This brief covers 10 single layers that contain selenium. The band gap, electron affinity and ionisation energy in the table come from my WC calculations in GPAW 26.7.0. All calculations start from structures relaxed with r2SCAN.

```
crystal	band gap (eV)	electron affinity (eV)	ionisation energy (eV)
ZrSn2Se6	0.28	5.65	5.9
ZrSn2Se5S	0.38	5.64	6.0
ZrHfSe4	0.43	5.17	5.6
HfSn3Se2S6	0.45	5.84	6.3
Sb2Se3	0.74	4.44	5.2
W2MoTe4Se2	1.13	3.81	4.9
W2MoTe2Se2S2	1.38	3.78	5.2
W2MoSe2S4	1.62	4.01	5.6
Al6TeSe5	1.95	3.32	5.3
AlSe	1.99	3.31	5.3
```

On the whole, the ionisation energy follows the electron affinity: a larger electron affinity mostly comes with a higher ionisation energy. W2MoTe4Se2 and AlSe do not fit the tendency. With 3.81 eV against 3.31 eV, W2MoTe4Se2 has the larger electron affinity, while its ionisation energy of 4.9 eV is lower than the 5.3 eV of AlSe. The highest ionisation energy in the table belongs to HfSn3Se2S6, at 6.3 eV, and the lowest to W2MoTe4Se2, at 4.9 eV.